This section collects formation energy, net spin moment per atom and volume per atom for 9 crystals that contain chromium. The values are results of PBE calculations carried out with VASP. The mean atomic mass requires no calculation of the crystal. It is obtained from the formula alone.

```
crystal    structure  formation energy (eV/atom)  net moment per atom (μB)  volume per atom (Å³)  mean atomic mass (u)
Cr2BiSbO6         R3                      -1.413                      0.60                 12.84                 53.07
MnCrSO            Pm                      -0.897                      0.02                 14.18                 38.75
YCrIr3B       P6/mmm                      -0.510                      0.00                 15.29                121.40
LaCrSb3         Pbcm                      -0.500                      0.47                 25.87                111.24
Cr2Ni12P7        P-6                      -0.479                      0.19                 11.50                 48.82
CrBe4Mo        P-3m1                      -0.245                      0.00                  9.72                 30.67
Zr3CrCo8         R3m                      -0.215                      0.74                 13.35                 66.43
CrAgAu4       Cmc2_1                       0.132                      0.70                 17.87                157.96
YSc2Cr9         R-3m                       0.202                      0.00                 14.83                 53.90
```

The mean atomic mass and the volume per atom tend to rise together: a higher mean atomic mass usually comes with a larger volume per atom. Not every pair follows the rule. For Cr2BiSbO6 the mean atomic mass is 53.07 u and for MnCrSO it is 38.75 u, yet the volume per atom of Cr2BiSbO6 (12.84 Å³) is smaller than that of MnCrSO (14.18 Å³). The largest volume per atom in the table belongs to LaCrSb3, at 25.87 Å³, and the smallest to CrBe4Mo, at 9.72 Å³.